I calculated the formation energy and density of states near the Fermi level of 14 crystals that contain tantalum with PBE in Quantum ESPRESSO 7.5, and the table below lists the results. The mean atomic mass is not a result of the calculations. It follows from the formula.

```json
[
  {"crystal": "HfTaO4", "structure": "R-3m", "mean atomic mass (u)": 71, "formation energy (eV/atom)": -2.811, "DOS within 0.2 eV of the Fermi level (states/eV per atom)": 0.88},
  {"crystal": "Ta7W", "structure": "Im-3m", "mean atomic mass (u)": 181, "formation energy (eV/atom)": -0.009, "DOS within 0.2 eV of the Fermi level (states/eV per atom)": 1.23},
  {"crystal": "HfTa2C3", "structure": "Immm", "mean atomic mass (u)": 96, "formation energy (eV/atom)": -0.797, "DOS within 0.2 eV of the Fermi level (states/eV per atom)": 0.28},
  {"crystal": "TaSiGe", "structure": "F222", "mean atomic mass (u)": 94, "formation energy (eV/atom)": -0.279, "DOS within 0.2 eV of the Fermi level (states/eV per atom)": 0.34},
  {"crystal": "TaSbSe5", "structure": "I4mm", "mean atomic mass (u)": 100, "formation energy (eV/atom)": 0.019, "DOS within 0.2 eV of the Fermi level (states/eV per atom)": 0.45},
  {"crystal": "Ta6PdPt", "structure": "P4/mmm", "mean atomic mass (u)": 173, "formation energy (eV/atom)": -0.192, "DOS within 0.2 eV of the Fermi level (states/eV per atom)": 0.96},
  {"crystal": "TaC", "structure": "WC type", "mean atomic mass (u)": 96, "formation energy (eV/atom)": -0.245, "DOS within 0.2 eV of the Fermi level (states/eV per atom)": 0.84},
  {"crystal": "TaN", "structure": "zinc blende", "mean atomic mass (u)": 97, "formation energy (eV/atom)": -0.685, "DOS within 0.2 eV of the Fermi level (states/eV per atom)": 0.64},
  {"crystal": "Ta3Nb3Pb2", "structure": "R32", "mean atomic mass (u)": 154, "formation energy (eV/atom)": 0.198, "DOS within 0.2 eV of the Fermi level (states/eV per atom)": 1.13},
  {"crystal": "Ta2ZnPb", "structure": "Pmmm", "mean atomic mass (u)": 159, "formation energy (eV/atom)": 0.438, "DOS within 0.2 eV of the Fermi level (states/eV per atom)": 0.58},
  {"crystal": "Sr2Ta2GaIr4", "structure": "C2/m", "mean atomic mass (u)": 153, "formation energy (eV/atom)": -0.462, "DOS within 0.2 eV of the Fermi level (states/eV per atom)": 0.50},
  {"crystal": "Ta2Nb3N5", "structure": "Cm", "mean atomic mass (u)": 71, "formation energy (eV/atom)": -1.165, "DOS within 0.2 eV of the Fermi level (states/eV per atom)": 0.07},
  {"crystal": "Ta3W2C5", "structure": "I4/mmm", "mean atomic mass (u)": 97, "formation energy (eV/atom)": -0.302, "DOS within 0.2 eV of the Fermi level (states/eV per atom)": 0.34},
  {"crystal": "TaNb2Ru3", "structure": "P4/mmm", "mean atomic mass (u)": 112, "formation energy (eV/atom)": -0.244, "DOS within 0.2 eV of the Fermi level (states/eV per atom)": 1.03}
]
```

Of all rows, Ta2ZnPb shows the highest formation energy, at 0.438 eV/atom. The lowest formation energy belongs to HfTaO4, at −2.811 eV/atom. I see a tendency for the formation energy to be higher where the mean atomic mass is higher. TaN and TaSiGe do not fit the trend: mean atomic mass 97 u against 94 u, yet formation energy −0.685 eV/atom against −0.279 eV/atom, so the formation energy of TaN is lower.